**Density and volume per atom of crystals of space group R3m**

Here are 11 crystals of space group R3m, with their density and volume per atom as calculated with Stillinger-Weber using LAMMPS. Unlike the other columns, the mean atomic mass needs no calculation, since the formula alone fixes it.

| crystal | density (g/cm³) | volume per atom (Å³) | mean atomic mass (u) |
|---|---|---|---|
| CdHg4Se5 | 7.752 | 28.055 | 130.96 |
| CdHg3Se4 | 7.628 | 28.031 | 128.76 |
| Cd2Hg5Te7 | 7.447 | 33.783 | 151.50 |
| CdHg3S4 | 6.979 | 25.057 | 105.30 |
| Zn3HgTe4 | 6.358 | 29.616 | 113.39 |
| Cd3Hg2Se2S3 | 6.318 | 26.085 | 99.25 |
| Cd5Te2Se3 | 5.816 | 30.100 | 105.42 |
| Zn4HgTe2SeS2 | 5.785 | 24.697 | 86.04 |
| ZnCd3TeSe3 | 5.713 | 27.871 | 95.89 |
| Zn3Cd2Se5 | 5.505 | 24.609 | 81.58 |
| CdS | 4.831 | 24.830 | 72.23 |

Cd2Hg5Te7 tops the list for volume per atom with 33.783 Å³, while Zn3Cd2Se5 comes last with 24.609 Å³. By and large, the higher the mean atomic mass, the larger the volume per atom. The tendency has exceptions, among them CdHg4Se5 and Cd5Te2Se3. Although the mean atomic mass of CdHg4Se5 is higher, at 130.96 u against 105.42 u, its volume per atom is smaller: 28.055 Å³ against 30.100 Å³. Also at odds with the tendency are CdHg3S4 and ZnCd3TeSe3. Of the two, CdHg3S4 has the higher mean atomic mass, at 105.30 u against 95.89 u for ZnCd3TeSe3, and yet its volume per atom of 25.057 Å³ is smaller than the 27.871 Å³ of ZnCd3TeSe3. Split the table in two. The 4 crystals that contain sulfur average 25.167 Å³ in volume per atom, the remainder 28.866 Å³.